Crystals of space group Pmm2: transverse speed of sound, mean nearest-neighbour distance and minimum optical phonon frequency

We calculated the transverse speed of sound, mean nearest-neighbour distance and minimum optical phonon frequency of 15 crystals of space group Pmm2. The method was PBE, and the program was the unnamed code.

| crystal | transverse speed of sound (km/s) | mean nearest-neighbour distance (Å) | min. optical phonon at Γ (cm⁻¹) |
|---|---|---|---|
| SrTi2PbO6 | 2.6 | 1.9922 | 74 |
| Ca2TiSnO6 | 2.4 | 2.0208 | 60 |
| SrCaZr2O6 | 3.2 | 2.1355 | 77 |
| NbVN2 | 5.6 | 2.1360 | 255 |
| SrCaHf2O6 | 2.9 | 2.1427 | 67 |
| SrHf2SnO6 | 2.8 | 2.1451 | 49 |
| SrCaSn2O6 | 3.4 | 2.1562 | 58 |
| ScIn5N6 | 2.8 | 2.1580 | 60 |
| SrZr2PbO6 | 2.8 | 2.1582 | 50 |
| SrHf2PbO6 | 2.7 | 2.1659 | 41 |
| TaNb3N4 | 4.9 | 2.2253 | 123 |
| LiInTeO | 1.6 | 2.3185 | 58 |
| SrHgPCl | 1.5 | 2.7529 | 33 |
| In2CuAg4Pd | 1.5 | 2.8440 | 46 |
| SrHgPI | 1.6 | 2.8557 | 38 |

In this table, transverse speed of sound and minimum optical phonon frequency mostly rise together. A few crystals may depart from this. Compare SrCaSn2O6 with SrTi2PbO6. The transverse speed of sound is 3.4 km/s for SrCaSn2O6 and 2.6 km/s for SrTi2PbO6. The minimum optical phonon frequency, however, is 58 cm⁻¹ for SrCaSn2O6 and 74 cm⁻¹ for SrTi2PbO6, so that of SrCaSn2O6 is lower. Calculations of this kind do not show whether all of these crystals can be made. Some of them exist only on paper.